We calculated the maximum gap near the Fermi level and maximum shift of a host atom of 7 caesium vacancies with PBEsol, using Quantum ESPRESSO, and the results are given below.

```
crystal	crystal structure	defect	max. gap near the Fermi level (eV)	max. shift of a host atom (Å)
Cs2LiIrC6N6	Fm-3m	Cs vacancy, cell of 31 atoms	5.475	0.101
Cs2SbCl6	I4_1/amd	Cs vacancy, cell of 35 atoms	2.904	0.111
CsKF2	P4/mmm	Cs vacancy, cell of 31 atoms	5.264	0.171
CsF	rock salt	Cs vacancy, cell of 31 atoms	5.540	0.183
CsKHCl	P4mm	Cs vacancy, cell of 31 atoms	3.009	0.268
CsRbO	half-Heusler	Cs vacancy, −0.5% biaxial strain in the (001) plane, cell of 23 atoms	1.575	0.389
CsKH2F4	I422	Cs vacancy, −1.5% biaxial strain in the (001) plane, cell of 31 atoms	6.634	0.951
```

The maximum gap near the Fermi level and the maximum shift of a host atom did not appear to be related in any clear way here. Taken as a group, the 3 crystals that contain fluorine averaged 5.813 eV in maximum gap near the Fermi level, the remaining ones 3.241 eV. The maximum gap near the Fermi level ranged from 1.575 eV for the Cs vacancy in CsRbO to 6.634 eV for the Cs vacancy in CsKH2F4.